What follows is a table of 10 films that contain barium. For each, the ionisation energy and surface energy come from calculations with PBEsol, carried out in Quantum ESPRESSO.

```
crystal         crystal structure    film  ionisation energy (eV)  surface energy (J/m²)
BaSiN2(001)                  Cmce   3.8 Å                   2.904                  1.294
BaS(110)                rock salt   6.8 Å                   3.509                  0.787
BaH2(010)                    Pnma  10.3 Å                   3.608                  0.533
BaZnAsF(100)               P4/nmm   8.4 Å                   3.615                  0.613
BaCa2S3(11-20)              P-3m1   6.2 Å                   3.872                  0.888
Ba2ZrO4(001)               I4/mmm  20.2 Å                   3.873                  0.575
Ba2ZnO3(001)                 C2/c  18.7 Å                   4.164                  0.783
BaPbH6(11-20)                R-3m  10.9 Å                   4.634                  0.255
BaIF(100)                  P4/nmm   6.9 Å                   4.831                  0.389
BaNiF4(010)                Cmc2_1  21.6 Å                   5.582                  0.302
```

Of all the crystals in the table, BaNiF4(010) has the highest ionisation energy, at 5.582 eV, and BaSiN2(001) has the lowest, at 2.904 eV. On the whole, the ionisation energy and the surface energy move in opposite directions: where the ionisation energy is higher, the surface energy is usually lower. The tendency does not hold everywhere. Compared with BaH2(010), Ba2ZnO3(001) has a higher ionisation energy (4.164 eV against 3.608 eV) but a higher surface energy (0.783 J/m² against 0.533 J/m²). If we separate the 3 crystals that contain fluorine from the rest, the mean ionisation energy comes to 4.676 eV for that group and 3.795 eV for the others.